Computed surface energy and mean nearest-neighbour distance of films that contain silicon

UPET 0.3.1 calculations at the PET-OMat-S level provide the surface energy and mean nearest-neighbour distance listed here for 10 films that contain silicon.

| crystal | crystal structure | film | surface energy (J/m²) | mean nearest-neighbour distance (Å) |
|---|---|---|---|---|
| GdZnSi(11-20) | P-6m2 | 8.2 Å | 1.3 | 2.6047 |
| ZnSiSb2(11-20) | R3m | 10.7 Å | 0.4 | 2.5874 |
| W2Si3Ge(010) | Amm2 | 4.6 Å | 1.9 | 2.5414 |
| CeRu2Si2(100) | I4/mmm | 6.2 Å | 2.0 | 2.5253 |
| TiSi2(100) | Fddd | 3.6 Å | 1.9 | 2.4640 |
| MnFePdSi(110) | F-43m | 4.1 Å | 1.4 | 2.4556 |
| CoIrSi2(100) | P2_1 | 13.7 Å | 1.9 | 2.3249 |
| NiIrSi2(010) | Pmc2_1 | 11.9 Å | 2.6 | 2.3220 |
| Si2Ge3C3(11-20) | P3m1 | 8.2 Å | 0.9 | 1.9294 |
| SiGeO4(110) | C222_1 | 15.2 Å | 0.9 | 1.6524 |

There is no clear link between mean nearest-neighbour distance and surface energy among these crystals. GdZnSi(11-20) and ZnSiSb2(11-20) have nearly the same mean nearest-neighbour distance (2.6047 Å and 2.5874 Å) but clearly different surface energy, 1.3 J/m² against 0.4 J/m². The highest surface energy in the table belongs to NiIrSi2(010) (2.6 J/m²), the lowest to ZnSiSb2(11-20) (0.4 J/m²).